## A table of density and band gap for crystals that contain oxygen

Each row of the table is one of 13 crystals that contain oxygen. The density and band gap are given for each. The calculations used r2SCAN and were run in VASP 6.6.1.

```
crystal           structure  density (g/cm³)  band gap (eV)
Ir3WO8                 P2/m           11.205          0.000
TaTlPb2O6             Fm-3m           10.319          2.516
BaHfAl2O6            P4/mmm            7.454          2.501
LiAg3O2               Pn-3m            6.952          0.000
Nb3MoO6                  R3            6.911          0.000
LaYTaNbO8                C2            6.665          4.157
Ca2ZrTaO6            P4/mmm            5.580          0.000
Al3InO6                  R3            5.142          4.473
MgZn2CdO4              P4mm            5.095          0.000
Mg2ZnCdO4                Pm            4.675          1.628
Ti3O5                  C2/m            4.269          0.000
LiNbO3     cubic perovskite            4.040          2.111
KAlSiO4                P6_3            2.603          5.222
```

- For Ir3WO8 the density is 11.205 g/cm³. No crystal in the table goes above that. For KAlSiO4 it is 2.603 g/cm³, and none goes below.
- In this table, knowing the density of a crystal tells you little about its band gap. The two are not clearly linked.
- Al3InO6 and MgZn2CdO4 have nearly equal density, 5.142 g/cm³ and 5.095 g/cm³. Yet for Al3InO6 the band gap is 4.473 eV, and for MgZn2CdO4 it is 0.000 eV.